**Calculated elastic constant C11 and bulk modulus for crystals of space group P3m1**

Below are elastic constant C11 and bulk modulus of 7 crystals of space group P3m1. They come from PBE+D3(BJ) calculations run in VASP 6.6.1.

| crystal | C11 (GPa) | bulk modulus (GPa) |
|---|---|---|
| Ga3InSe2S2 | 90.51 | 31.5 |
| Mg3Te2Se | 61.32 | 40.6 |
| NaInBr4 | 36.97 | 26.6 |
| W2Mo2TeS7 | 230.52 | 62.8 |
| ZrHf2Se5S | 122.92 | 37.6 |
| TiAsCl | 104.95 | 35.3 |
| ZrPtS4 | 157.70 | 46.0 |

Crystals with a higher bulk modulus mostly have a higher elastic constant C11 as well. One exception involves Mg3Te2Se and TiAsCl. Of the two, Mg3Te2Se has the higher bulk modulus, 40.6 GPa to 35.3 GPa. Its elastic constant C11, at 61.32 GPa, is lower than the 104.95 GPa of TiAsCl. For the 4 crystals that contain sulfur, the mean bulk modulus is 44.5 GPa. For the rest it is 34.2 GPa.